# Crystals of three elements: minimum direct gaps

The following table gives minimum direct gaps for 9 crystals of three elements. These are calculated values, obtained with VASP 6.6.1 at the r2SCAN+D4 level. Relaxed structures from r2SCAN served as the starting point for these calculations. Mean atomic masses are taken from the formulae rather than from the calculations.

| crystal | structure | mean atomic mass (u) | minimum direct gap (eV) |
|---|---|---|---|
| Si2N2O | Cmc2_1 | 20.0 | 5.632 |
| AlGa2As3 | Imm2 | 65.2 | 1.455 |
| LaCO | C2/m | 55.6 | 3.393 |
| NaHO | P2_1/m | 13.3 | 3.694 |
| AlGa3Sb4 | Amm2 | 90.4 | 0.545 |
| LaSO | Cmce | 62.3 | 2.397 |
| Ga2In3As5 | C2 | 85.9 | 0.346 |
| NaHS | P2_1/m | 18.7 | 4.021 |
| Li2SiO3 | Cmc2_1 | 15.0 | 6.397 |

Li2SiO3 shows the largest minimum direct gap in the table, at 6.397 eV, whilst Ga2In3As5 shows the smallest, at 0.346 eV. There is a general tendency for the mean atomic mass to be lower where the minimum direct gap is larger. Compare Si2N2O with NaHO: minimum direct gap 5.632 eV against 3.694 eV, mean atomic mass 20.0 u against 13.3 u. Here the larger minimum direct gap comes with a higher mean atomic mass, contrary to the tendency. Splitting the table, the 3 crystals that contain gallium give a mean minimum direct gap of 0.782 eV and the others 4.256 eV.